Consider the 10 crystals that contain antimony in the table below, whose densities of states near the Fermi level have been obtained from LDA calculations run in SIESTA 5.4.2. We start from structures that had already been relaxed with PBE+D3(BJ). The mean atomic mass is fixed by the formula, so it is not among the calculated results.

```
crystal       structure  DOS within 0.2 eV of the Fermi level (states/eV per atom)  mean atomic mass (u)
Sb4As3I3             Cm                                                       0.15                 109.3
Bi2Sb2As3Br3         Cm                                                       0.27                 112.6
GaCuSb2Se5         P3m1                                                       0.20                  85.7
VSbS4             P-6m2                                                       0.65                  50.2
MoSbF             P-6m2                                                       0.86                  78.9
TaSbAs2Cl2         P3m1                                                       0.77                  87.2
Sb2Te3             Immm                                                       0.62                 125.3
B3SbN4             Pmm2                                                       0.21                  26.3
NbSbAs2Cl2         P3m1                                                       0.69                  72.6
Sb2Te3             C2/c                                                       0.37                 125.3
```

Of all the crystals in the table, MoSbF has the highest density of states near the Fermi level, 0.86 states/eV per atom, and Sb4As3I3 the lowest, 0.15 states/eV per atom. The mean atomic mass does not follow the density of states near the Fermi level in any obvious way here.